**Calculation of density and volume per atom for crystals that contain palladium**

The table lists the density and volume per atom of 12 crystals that contain palladium, as calculated with PET-MAD-S 1.6 in UPET 0.3.1. The values of mean atomic mass were obtained from the formula, not from the calculations.

```
crystal      structure  mean atomic mass (u)  density (g/cm³)  volume per atom (Å³)
Na2PdI2Br4      I4/mmm                    81              4.3                31.447
PdSnBr6            R-3                    88              5.1                28.496
NiPdSi2         Pmc2_1                    55              6.9                13.306
ZrAlPd            Imma                    75              7.3                16.919
Al3Pd4Si            R3                    67              7.8                14.234
In3Pd3Sn2          R3m                   113              8.7                21.597
La2Pd2Pb        P4/mbm                   140              9.0                25.729
Pd3Pb2S2          R-3m                   114              9.1                20.884
Cu3AuPd2Sn6         R3                   109              9.1                19.933
Zn2Cd4PdPt        Pmm2                   110             10.6                17.296
Hf4CdPd           C2/m                   155             12.7                20.369
AuHgPd2        Heusler                   153             14.9                17.009
```

The density ranges from 4.3 g/cm³ for Na2PdI2Br4 to 14.9 g/cm³ for AuHgPd2. Crystals with a higher density tend to have a higher mean atomic mass as well. Against the trend, a higher density is found for Al3Pd4Si than for PdSnBr6 (7.8 g/cm³ and 5.1 g/cm³), whereas the mean atomic mass of Al3Pd4Si is lower: 67 u, compared with 88 u. Although the atoms of PdSnBr6 are heavier on average, its density is lower than that of Al3Pd4Si. The reason is that more room is taken up per atom in PdSnBr6, 28.496 Å³ compared with 14.234 Å³, and density is given by the mean atomic mass over the volume per atom. A deviation of the same kind is observed for Zn2Cd4PdPt relative to La2Pd2Pb. The density of Zn2Cd4PdPt is higher, at 10.6 g/cm³ against 9.0 g/cm³, but a lower mean atomic mass is obtained for it (110 u against 140 u). La2Pd2Pb is the less dense of the two, although its atoms are heavier. This is explained by the room they take up: the volume per atom is 25.729 Å³ for La2Pd2Pb, against 17.296 Å³ for Zn2Cd4PdPt. Since density is the mean atomic mass divided by the volume per atom, the larger volume outweighs the higher mass.